We calculated the maximum atomic spin moments of 6 crystals that contain tellurium with mBJ, using VASP, and the results are collected in the table. The structures used here were not relaxed with the same method. They had been relaxed earlier with PBEsol. The mean atomic mass comes straight from the formula and is not an outcome of the calculations.

```
crystal,structure,mean atomic mass (u),max. spin moment of an atom (μB)
Rb2MnTe2,Ibam,96.2,4.321
MnZnTe2,Cm,93.9,4.223
MnCdTe2,R3m,105.6,4.422
FeCu2SiTe4,Fmm2,90.2,3.162
Li2Cr3TeO8,R-3m,30.4,2.694
Ni3TeO6,R3,40.0,1.787
```

There is a tendency here: where the maximum atomic spin moment is larger, the mean atomic mass is mostly higher as well. One exception is Li2Cr3TeO8 compared with Ni3TeO6. Although the maximum atomic spin moment of Li2Cr3TeO8 is larger, at 2.694 μB against 1.787 μB, its mean atomic mass of 30.4 u is lower than the 40.0 u of Ni3TeO6. The largest maximum atomic spin moment in the table belongs to MnCdTe2, at 4.422 μB, and the smallest to Ni3TeO6, at 1.787 μB.